### Density and volume per atom of crystals of four elements

Below you'll find density and volume per atom for 12 crystals of four elements. These are calculated values. I used SevenNet with SevenNet-l3i5. The mean atomic mass follows from the formula alone. The calculations don't give it.

```
crystal	density (g/cm³)	mean atomic mass (u)	volume per atom (Å³)
LaYAl2O6 (Fm-3m)	5.86	37.78	10.70
Ba10Al10InBi (Pmm2)	4.49	89.41	33.08
Cs2CaSnBr6 (P4/mmm)	3.76	90.40	39.92
Mg4Hg2TeSe5 (P3m1)	4.81	85.07	29.35
AlCuPbAs2 (Pmmm)	5.68	89.51	26.16
MnFeBi2O6 (R3)	8.00	62.47	12.96
Sc2AlIn3N6 (Pm)	6.35	45.45	11.89
La2NiSiO6 (P-1)	6.71	46.06	11.39
SrCaHf2O6 (I-42m)	7.13	58.07	13.51
TiTa2NbC4 (Cm)	10.36	68.84	11.04
Ba4Mg2P3Cl3 (C2/m)	3.48	66.43	31.71
Ba2TaBiO6 (Fm-3m)	7.70	76.06	16.40
```

Volume per atom and density tend to go opposite ways. Where the volume per atom is larger, the density is usually lower. MnFeBi2O6 and LaYAl2O6 go against this. MnFeBi2O6 has the larger volume per atom of the two (12.96 Å³ against 10.70 Å³), but its density is higher: 8.00 g/cm³ against 5.86 g/cm³. MnFeBi2O6 is denser than LaYAl2O6 even though it has the larger volume per atom. The reason is that its atoms are heavier on average: 62.47 u against 37.78 u. The highest density in the table belongs to TiTa2NbC4 (10.36 g/cm³). The lowest belongs to Ba4Mg2P3Cl3 (3.48 g/cm³).